Results for sheets that contain gallium: mean nearest-neighbour distance and layer spacing

Below are 16 sheets that contain gallium, each with its mean nearest-neighbour distance and layer spacing as calculated with PBE+D3(BJ) in VASP.

| crystal | form | mean nearest-neighbour distance (Å) | layer spacing (Å) |
|---|---|---|---|
| GaCuTeS | 2 layers | 2.39 | 7.5589 |
| GaIn5Se6 | 2 layers | 2.61 | 8.2820 |
| LiGaCl4 | 2 layers | 2.38 | 5.8448 |
| GaIn3TeSe3 | 2 layers | 2.61 | 8.3173 |
| Ga4Te2SeS | 2 layers | 2.47 | 8.1329 |
| Ga2SeS | 4 layers | 2.41 | 7.8880 |
| GaIn3Te2Se2 | 2 layers | 2.66 | 8.5804 |
| GaS | parallel, S over S | 2.34 | 8.3016 |
| GaInSeS | parallel, Se over a hollow | 2.51 | 8.0412 |
| MgAlGaS4 | 2 layers | 2.33 | 11.8680 |
| Al2GaInSe6 | 2 layers | 2.44 | 8.6827 |
| MnAlGaSe4 | 2 layers | 2.44 | 12.8039 |
| AlGaCl6 | 2 layers | 2.34 | 5.9188 |
| GaTlGe2Te2 | 2 layers | 2.61 | 11.8656 |
| GaCBr | parallel, Br over C | 2.07 | 10.1894 |
| GaGeTe | 2 layers | 2.52 | 11.5450 |

Of all entries, MnAlGaSe4 reaches the largest layer spacing (12.8039 Å), while LiGaCl4 shows the smallest (5.8448 Å). We find no clear link between the mean nearest-neighbour distance and the layer spacing in this set.